# Distance to the site's neighbours, density of states near the Fermi level and change in volume per atom of point defects in crystals that contain nickel

The table below lists the distance to the site's neighbours, density of states near the Fermi level and change in volume per atom of 11 point defects in crystals that contain nickel, all calculated with r2SCAN in the unnamed plane-wave code.

```
crystal      crystal structure                      defect  mean distance to neighbours (Å)  DOS within 0.4 eV of the Fermi level (states/eV per atom)  change in volume (%)
Ti4NiRu5                P4/mmm                      20% Fe                            2.740                                                       0.47                  -1.1
Ni6Pt2Si7Ge                 Pm                    16.7% Al                            2.740                                                       0.31                   7.1
Ni3Cu3Sn2                 Pmm2  Ag-doped, cell of 32 atoms                            2.733                                                       0.50                   1.5
Fe6Co6NiPt                P4mm                    8.33% Ru                            2.699                                                       0.59                   1.3
NiPd2Pt5Si8                 Pm                    6.25% Ga                            2.612                                                       0.23                   0.3
SrNi2Ge               P6_3/mmc  Ag-doped, cell of 32 atoms                            2.604                                                       0.56                   1.5
NiCu2Ag                 P2_1/m                      25% Li                            2.585                                                       0.55                   1.2
CoNi3Si4                    Pm  Pt-doped, cell of 32 atoms                            2.546                                                       0.27                   1.8
NiSi2                 fluorite  Co-doped, cell of 24 atoms                            2.297                                                       0.21                  -1.2
NiMoP                    P-62m                    11.1% As                            2.288                                                       0.63                   1.1
ZrNi2Si2                I4/mmm  Fe-doped, cell of 25 atoms                            2.248                                                       0.56                  -0.1
```

The density of states near the Fermi level ranges from 0.21 states/eV per atom for Co-doped NiSi2 up to 0.63 states/eV per atom for NiMoP with 11.1% As. Plotting density of states near the Fermi level against distance to the site's neighbours for this table would show a scatter without a clear trend. Among the crystals, 5 contain silicon. Their density of states near the Fermi level averages 0.32 states/eV per atom, and that of the other crystals averages 0.55 states/eV per atom.